## Results for crystals of space group P4/nmm that contain lead: band gap and lattice parameter a

We calculated the band gap and lattice parameter a of 9 crystals of space group P4/nmm that contain lead with PBEsol, using Quantum ESPRESSO, and collect the results here.

```
crystal	band gap (eV)	a (Å)
ZrCuPb2	0.00	4.3110
CaTi2Pb2	0.00	4.4337
BaZrNbPbO6	0.00	5.8130
KPbSb	0.00	5.2911
Pb2SeS	0.15	4.2404
MgPbO2	1.79	3.9796
PbIF	1.83	4.1571
PbBrF	2.46	4.1421
PbClF	3.34	4.0635
```

As a rule, the lattice parameter a is smaller where the band gap is larger, with some exceptions. The trend does not hold for PbBrF and MgPbO2. With 2.46 eV against 1.79 eV, PbBrF has the larger band gap, and still its lattice parameter a, at 4.1421 Å, is larger than that of MgPbO2, at 3.9796 Å. The mean band gap is 2.54 eV for the 3 crystals that contain fluorine and 0.32 eV for all others. Along PbClF 3.34 eV, PbBrF 2.46 eV, PbIF 1.83 eV, where one element moves down its group and the rest stays the same, the band gap goes down at every step. Keep in mind that PBEsol usually gives band gaps below the measured ones.